Using FLEUR MaX-R8.1 with PBE, we computed the density of states near the Fermi level and maximum atomic spin moment for a set of 16 point defects in crystals that contain nickel, listed in the table that follows. All calculations start from structures relaxed earlier with PBEsol.

| crystal | crystal structure | defect | DOS within 0.4 eV of the Fermi level (states/eV per atom) | max. spin moment of an atom (μB) |
|---|---|---|---|---|
| Fe5CoNi2Pt2 | Pmm2 | 20% Cu | 0.848 | 2.9 |
| Fe3Ni2 | P4/mmm | 16.7% Co | 0.911 | 2.5 |
| CoNiPd | P-3m1 | 25% Zn | 1.179 | 1.9 |
| FeNi | Fmmm | 25% Cu | 0.846 | 2.6 |
| FeNi2Ge | P4/mmm | 25% Bi | 0.889 | 2.1 |
| MnFe2Ni9 | P4/mmm | 11.1% Au | 0.725 | 3.5 |
| Fe5Ni4Pt | P4/mmm | 20% Mn | 0.880 | 3.0 |
| CoNiPt | P4/nmm | 25% Pd | 1.225 | 1.8 |
| FeCoNi | I4mm | 20% Zn | 1.094 | 2.5 |
| MnFe2Ni5Pd4 | Pmm2 | 20% Co | 0.802 | 3.5 |
| Fe5Co2Ni3 | P2/m | 20% Pt | 0.962 | 2.7 |
| Fe2Co2Ni7Pt | Pmm2 | 14.3% Cu | 0.992 | 2.8 |
| Ni2CuO4 | spinel | 25% Pd | 0.455 | 0.6 |
| Fe2Co3Ni3 | Fmmm | 16.7% Al | 0.909 | 2.6 |
| Ni5Pt2 | R-3m | 20% Fe | 1.255 | 2.8 |
| NiS | NiAs type | 16.7% Cr | 0.725 | 2.3 |

We see no clear connection between the maximum atomic spin moment and the density of states near the Fermi level across these crystals. Ni5Pt2 with 20% Fe stands out with the highest density of states near the Fermi level in the table (1.255 states/eV per atom), and Ni2CuO4 with 25% Pd has the lowest density of states near the Fermi level (0.455 states/eV per atom).